For 10 point defects in crystals that contain aluminium, the maximum shift of a host atom and outward shift of the neighbours were calculated with MACE-MPA-0, using MACE, and are listed below.

<table>
<tr><th>crystal</th><th>crystal structure</th><th>defect</th><th>max. shift of a host atom (Å)</th><th>mean outward shift of neighbours (Å)</th></tr>
<tr><td>Al2Ga2AsP3</td><td>Pmm2</td><td>Ga-on-Al antisite, cell of 32 atoms</td><td>0.02</td><td>0.006</td></tr>
<tr><td>TiNbAl2Ru4</td><td>R-3m</td><td>Ru-on-Ti antisite, cell of 32 atoms</td><td>0.02</td><td>-0.020</td></tr>
<tr><td>Al4GaAs5</td><td>Imm2</td><td>As-on-Al antisite (site 2 of 2), cell of 30 atoms</td><td>0.07</td><td>0.068</td></tr>
<tr><td>MgZnAl4O8</td><td>Cm</td><td>O vacancy (site 1 of 8), cell of 27 atoms</td><td>0.24</td><td>-0.026</td></tr>
<tr><td>GaAlSb2</td><td>Cm</td><td>Ga-on-Al antisite, −1.5% biaxial strain in the (11-20) plane, cell of 32 atoms</td><td>0.01</td><td>-0.002</td></tr>
<tr><td>AlGa2InO6</td><td>Cm</td><td>O vacancy (next to 1 Ga), cell of 29 atoms</td><td>0.31</td><td>-0.305</td></tr>
<tr><td>AlIn2As3</td><td>P3m1</td><td>In vacancy (site 2 of 2), cell of 23 atoms</td><td>0.40</td><td>-0.342</td></tr>
<tr><td>AlGa2As3</td><td>Cm</td><td>Ga vacancy (site 1 of 2), −1.6% biaxial strain in the (10-10) plane, cell of 23 atoms</td><td>0.32</td><td>-0.279</td></tr>
<tr><td>Al6As5P</td><td>P3m1</td><td>P-on-As antisite (site 4 of 5), cell of 36 atoms</td><td>0.08</td><td>-0.074</td></tr>
<tr><td>NaAlO2</td><td>R-3m</td><td>Na-on-Al antisite, +1.2% biaxial strain in the (0001) plane, cell of 28 atoms</td><td>0.24</td><td>0.231</td></tr>
</table>

Across the table, the outward shift of the neighbours mostly decreases as the maximum shift of a host atom increases. The Na-on-Al antisite in NaAlO2 and the Ru-on-Ti antisite in TiNbAl2Ru4 depart from this tendency. The maximum shift of a host atom of the Na-on-Al antisite in NaAlO2 is larger (0.24 Å against 0.02 Å), but its outward shift of the neighbours is larger (0.231 Å against -0.020 Å). In the table, the maximum shift of a host atom of the In vacancy in AlIn2As3 (0.40 Å) is the largest, and that of the Ga-on-Al antisite in GaAlSb2 (0.01 Å) the smallest. Averaged over the 3 crystals that contain oxygen, the maximum shift of a host atom is 0.26 Å. For the remaining crystals it is 0.13 Å.